### Outward shift of the neighbours and maximum atomic spin moment across a set of point defects in crystals that contain lithium

The table lists outward shift of the neighbours and maximum atomic spin moment for 10 point defects in crystals that contain lithium. All values were calculated with PBE in VASP.

| crystal | crystal structure | defect | mean outward shift of neighbours (Å) | max. spin moment of an atom (μB) |
|---|---|---|---|---|
| Li4IN | R-3m | Li vacancy (6-fold site), cell of 23 atoms | -0.26 | 0.292 |
| Li3PO4 | Pmn2_1 | P vacancy, cell of 31 atoms | -0.14 | 1.105 |
| NaLiNb2O6 | R3 | Nb-on-Li antisite, cell of 40 atoms | -0.12 | 0.001 |
| NaLiSiH6 | F-43m | H vacancy, cell of 35 atoms | -0.06 | 0.100 |
| LiF | rock salt | F vacancy, cell of 31 atoms | 0.04 | 0.015 |
| Li2MnCl4 | I4/mmm | Li-on-Mn antisite, cell of 28 atoms | 0.06 | 4.376 |
| LiC | Immm | Li vacancy, cell of 31 atoms | 0.07 | 0.080 |
| Li2BiAsO6 | R3 | Li-on-As antisite, cell of 40 atoms | 0.09 | 0.549 |
| Li5SbO5 | C2/m | Li vacancy (site 2 of 3), cell of 32 atoms | 0.13 | 0.119 |
| Li8SeS3 | Pm-3m | Li-on-Se antisite, cell of 48 atoms | 0.14 | 0.039 |

The outward shift of the neighbours ranges from -0.26 Å for the Li vacancy in Li4IN to 0.14 Å for the Li-on-Se antisite in Li8SeS3. Knowing the outward shift of the neighbours of a crystal in this table says little about its maximum atomic spin moment.